Calculated band gap and volume per atom of crystals that contain phosphorus

This memo collects calculated band gap and volume per atom for 13 crystals that contain phosphorus. The calculations were run with r2SCAN in GPAW.

```
crystal    structure  band gap (eV)  volume per atom (Å³)
K4ZnP2          R-3m           1.36                  33.8
Zn3P2          P-3m1           0.00                  16.5
Cs2TiPCl       P-6m2           0.00                  37.2
CdPbP2         I-42d           0.00                  27.0
Al3AsP2         Pmm2           1.63                  21.3
Al4AsP3        Pm-3m           0.00                  16.7
MgNiPI          Pmm2           0.00                  24.5
Hf3P2S3        P-62m           0.00                  19.5
Zn2PCl          P3m1           0.00                  22.5
Na2Mg2SbP         Cm           0.85                  28.4
K4Li2AsP        Amm2           1.26                  29.4
Na4HgP2         R-3m           1.25                  26.2
Ga2AsP          P3m1           1.29                  21.7
```

In this table, the volume per atom and the band gap show no clear relation to each other. The volume per atom ranges from 16.5 Å³ for Zn3P2 to 37.2 Å³ for Cs2TiPCl.